Computed density of states near the Fermi level and net spin moment per atom of selected crystals that contain arsenic

Using VASP 6.6.1 with LAK, the density of states near the Fermi level and net spin moment per atom of 10 crystals that contain arsenic were calculated, and they are listed in the following table. Before these calculations, the structures were relaxed with a different method, PBE. The mean atomic mass was not calculated with the method above. It follows from the chemical formula.

```
crystal            DOS within 0.2 eV of the Fermi level (states/eV per atom)  net moment per atom (μB)  mean atomic mass (u)
MnFeAs2O6 (Cm)                                                          0.21                     0.877                 35.66
LiFeAs (P4/nmm)                                                         0.46                     0.917                 45.90
Mn2AlAs (P2_1)                                                          0.51                     1.280                 52.95
Mn2AsP (Pmc2_1)                                                         0.57                     1.155                 53.94
Mn2As (P-62m)                                                           0.42                     2.154                 61.60
MnAs (NiAs type)                                                        0.42                     1.756                 64.93
MnCoAs2 (Pmn2_1)                                                        0.30                     1.015                 65.93
MnPdAs (P-62m)                                                          0.28                     1.357                 78.76
La2AlCo2As (P4mm)                                                       0.67                     0.277                 82.93
Mn2NiAuAs2 (R3m)                                                        0.22                     1.509                 85.90
```

The net spin moment per atom of Mn2As, 2.154 μB, is the largest value in the table, and that of La2AlCo2As, 0.277 μB, is the smallest. Comparing the mean atomic mass with the net spin moment per atom across the table reveals no clear pattern.